**Computed electron affinity, surface energy and ionisation energy for films with (11-20) faces**

For 7 films with (11-20) faces, electron affinity, surface energy and ionisation energy were calculated with r2SCAN+D3(BJ), using the unnamed plane-wave code. The results are tabulated below.

| crystal | crystal structure | film | electron affinity (eV) | surface energy (J/m²) | ionisation energy (eV) |
|---|---|---|---|---|---|
| Y2ScAlO6(11-20) | P-6m2 | 7.1 Å | 1.6 | 1.4 | 5.307 |
| ScInCu2O4(11-20) | P-3m1 | 8.1 Å | 3.6 | 1.3 | 4.310 |
| CdCN2(11-20) | R-3m | 8.8 Å | 2.5 | 0.7 | 5.094 |
| Zn2SeS(11-20) | P3m1 | 3.9 Å | 3.0 | 0.5 | 6.408 |
| NaAuSe(11-20) | P6_3/mmc | 8.8 Å | 3.1 | 0.3 | 5.404 |
| ScGaCu2O4(11-20) | P-3m1 | 7.7 Å | 3.1 | 1.3 | 4.305 |
| ZnGeO3(11-20) | R-3 | 7.5 Å | 4.9 | 1.5 | 7.482 |

Of all entries, ZnGeO3(11-20) shows the highest surface energy (1.5 J/m²) and NaAuSe(11-20) the lowest (0.3 J/m²). In this set, surface energy does not follow electron affinity in any clear way. Mean surface energy: 1.4 J/m² for the 4 crystals that contain oxygen, 0.5 J/m² for the rest.